## Crystals of space group Imm2: calculated minimum direct gaps

The minimum direct gaps of 8 crystals of space group Imm2 were calculated with optB86b-vdW in VASP 6.6.1, and the results are collected in the following table. Before these calculations, the structures were relaxed with r2SCAN, a different method. Unlike the other columns, the mean atomic mass needs no calculation of this kind, since it follows from the formula.

| crystal | mean atomic mass (u) | minimum direct gap (eV) |
|---|---|---|
| AlGa2SbAs2 | 73 | 0.38 |
| Sn2SeS3 | 69 | 0.71 |
| Ga2In3P5 | 64 | 0.79 |
| B3Sb2As | 58 | 1.27 |
| Mg2Zn2CdTe5 | 93 | 1.32 |
| K4HfCS6 | 45 | 2.13 |
| Si3Ge3N8 | 30 | 2.24 |
| Na3PN2O6 | 19 | 2.44 |

If we order the crystals by mean atomic mass, the minimum direct gap mostly decreases along the list, so a higher mean atomic mass tends to come with a smaller minimum direct gap. One exception is Mg2Zn2CdTe5 compared with Sn2SeS3. Its mean atomic mass of 93 u exceeds the 69 u of Sn2SeS3, while its minimum direct gap of 1.32 eV is larger than the 0.71 eV of Sn2SeS3. The minimum direct gap is largest for Na3PN2O6, at 2.44 eV, and smallest for AlGa2SbAs2, at 0.38 eV.